Computed volume per atom, formation energy and density for crystals that contain aluminium

Computed with MACE-MPA-0 (MACE): volume per atom, formation energy and density for 11 crystals that contain aluminium. The mean atomic mass is not a computed result, it follows from the formula.

```
crystal      structure  volume per atom (Å³)  formation energy (eV/atom)  density (g/cm³)  mean atomic mass (u)
TaAlCoAg         F-43m                14.970                        0.04            10.39                  93.7
Al4Sb3P          I-42m                27.106                       −0.24             3.86                  63.0
AlGaIn2AsN3         Pm                15.932                       −0.29             5.78                  55.4
Al2SbP            Ima2                24.730                       −0.32             3.47                  51.7
AlGa4In3P8          Pm                23.010                       −0.36             4.05                  56.1
Ga3AlAs4            Cm                23.669                       −0.39             4.70                  67.0
ScHf3Al12         P4mm                16.993                       −0.39             5.52                  56.5
InAlN2          Pna2_1                12.995                       −0.70             5.42                  42.5
Al5In2BN8         P3m1                11.343                       −0.83             4.46                  30.5
ScAl2GaN4           Pm                11.827                       −1.23             3.94                  28.1
ScTiAl2O6           R3                 9.775                       −3.19             4.12                  24.3
```

Where the formation energy is higher, the volume per atom is mostly larger as well. Compare TaAlCoAg and Ga3AlAs4: the formation energy of TaAlCoAg is higher (0.04 eV/atom against −0.39 eV/atom), while its volume per atom is smaller (14.970 Å³ against 23.669 Å³).